I ran PBE calculations in VASP for 8 aluminium-doped crystals that contain oxygen, and the table collects their maximum gap near the Fermi level and change in volume per atom.

| crystal | crystal structure | defect | max. gap near the Fermi level (eV) | change in volume (%) |
|---|---|---|---|---|
| BaSnO3 | cubic perovskite | Al-doped, cell of 40 atoms | 0.79 | -1.78 |
| Ba2ZrPbO6 | P4/mmm | Al-doped, cell of 40 atoms | 1.12 | -2.11 |
| GaInO3 | Cm | Al-doped, cell of 30 atoms | 1.17 | -0.98 |
| SiGeSn2O8 | Cmm2 | Al-doped, cell of 24 atoms | 1.80 | -3.49 |
| TiGeO4 | Pnc2 | Al-doped, cell of 24 atoms | 2.33 | -1.30 |
| MgCdC2O6 | R-3 | Al-doped, cell of 40 atoms | 3.10 | 2.18 |
| ZrHfGe2O8 | I-4 | Al-doped, cell of 24 atoms | 3.87 | -0.22 |
| Si3GeO8 | P1 | Al-doped, cell of 24 atoms | 4.54 | 2.71 |

Maximum gap near the Fermi level ranges from 0.79 eV for Al-doped BaSnO3 up to 4.54 eV for Al-doped Si3GeO8. I see a general tendency for a larger change in volume per atom to go with a larger maximum gap near the Fermi level. Al-doped BaSnO3 does not fit the trend. Compared with Al-doped SiGeSn2O8, its change in volume per atom is larger (-1.78 % against -3.49 %), while its maximum gap near the Fermi level is smaller (0.79 eV against 1.80 eV). The 4 crystals that contain germanium have a mean maximum gap near the Fermi level of 3.14 eV. The others average 1.54 eV.